SIESTA was used with revPBE+D3(BJ) to calculate volume per atom, density and formation energy. The calculations cover 10 crystals that contain zinc. The table below gives the results.

```
crystal	structure	volume per atom (Å³)	density (g/cm³)	formation energy (eV/atom)
ZnHg4Te4Se	R3m	32.6	7.4	-0.11
ZnCd2Te2Se	P3m1	29.8	5.8	-0.26
Zn3Se2S	I-4m2	21.9	4.9	-0.60
CaZn2As2	P-3m1	20.2	5.3	-0.62
ZnAu2O4	I4_1/amd	14.0	8.9	-0.19
ZnSnN2	Pna2_1	13.7	6.4	-0.13
ZnGeN2	Pna2_1	11.5	6.0	-0.34
ZnCu2O4	I4_1/amd	10.9	5.6	-0.54
ZnSiN2	R3m	10.4	4.8	-0.66
ZnSiN2	Pna2_1	10.3	4.9	-0.99
```

The density and the formation energy mostly rise together. Where the density is higher, the formation energy is usually higher too. The tendency does not hold for every pair. For CaZn2As2, the density is higher than for Zn3Se2S (5.3 g/cm³ and 4.9 g/cm³), but the formation energy is lower (-0.62 eV/atom and -0.60 eV/atom). Going down the group in the series ZnSiN2 (Pna2_1) -0.99 eV/atom, ZnGeN2 -0.34 eV/atom, ZnSnN2 -0.13 eV/atom, the formation energy increases at every step.